The following table contains calculated values of band gap, volume per atom and formation energy for 8 crystals of space group R-3. The calculations were carried out in GPAW with PBEsol. The mean atomic mass in the table is not a result of the calculations. It follows directly from the formula.

```
crystal    mean atomic mass (u)  band gap (eV)  volume per atom (Å³)  formation energy (eV/atom)
NbAl10Co                   35.1            0.0                 15.22                       -0.17
Mn3TeO6                    38.8            0.0                 12.07                       -1.22
CdPtH6                     39.2            0.8                  8.94                        0.04
Ti2SnPbO6                  51.8            1.8                 15.30                       -2.17
Ba2BiSbO6                  70.1            1.8                 15.57                       -2.11
LiMo6Se8                   81.0            0.0                 19.60                       -0.63
AsTe3H                     91.7            0.0                 22.58                        0.23
PdPt2Te6                  140.2            0.0                 23.98                       -0.40
```

The smallest volume per atom in this set, 8.94 Å³, belongs to CdPtH6, and the largest volume per atom, 23.98 Å³, belongs to PdPt2Te6. A higher mean atomic mass mostly goes with a larger volume per atom in this table, but not in every case. An exception to this tendency is formed by CdPtH6 and NbAl10Co. The mean atomic mass of CdPtH6 is higher (39.2 u against 35.1 u), yet its volume per atom (8.94 Å³) is smaller than that of NbAl10Co (15.22 Å³). When the mean volume per atom is taken separately, 19.54 Å³ is obtained for the 3 crystals that contain tellurium and 14.93 Å³ for the others.